### Results for crystals of two elements: density and mean nearest-neighbour distance

The table lists 15 crystals of two elements with their density and mean nearest-neighbour distance. All values were calculated with SevenNet-l3i5+D3(BJ) in SevenNet.

| crystal | density (g/cm³) | mean nearest-neighbour distance (Å) |
|---|---|---|
| TiO2 (P6_222) | 2.22 | 1.82 |
| GeO2 (P6_222) | 3.50 | 1.75 |
| SnI2 (CdI2 type) | 5.13 | 3.18 |
| Ba2Ge (Pnma) | 4.96 | 3.32 |
| BaH2 (fluorite) | 3.69 | 2.73 |
| AsF5 (I4/m) | 3.36 | 1.76 |
| HfO2 (P6_222) | 4.70 | 1.95 |
| BeSe (NiAs type) | 5.13 | 2.42 |
| Na3Bi (Fm-3m) | 4.45 | 3.23 |
| SnO2 (P6_222) | 3.59 | 1.94 |
| Al2O3 (R3m) | 3.71 | 1.87 |
| SiO2 (P6_222) | 2.40 | 1.62 |
| AlSe (C2/m) | 3.50 | 2.48 |
| WSe2 (R3m) | 9.56 | 2.54 |
| InAs (wurtzite) | 5.52 | 2.64 |

On the whole, the density is higher where the mean nearest-neighbour distance is larger. This is a tendency, not a law. Compare Ba2Ge and WSe2. The mean nearest-neighbour distance of Ba2Ge is larger, at 3.32 Å against 2.54 Å. Yet its density is lower: 4.96 g/cm³ against 9.56 g/cm³. Going down the group in the series SiO2 2.40 g/cm³, GeO2 3.50 g/cm³, SnO2 3.59 g/cm³, the density rises steadily. Of the crystals listed, 3 contain selenium. Their mean density is 6.06 g/cm³. The mean for the remainder is 3.94 g/cm³. The density reaches its maximum for WSe2 and its minimum for TiO2. The two values are 9.56 g/cm³ and 2.22 g/cm³.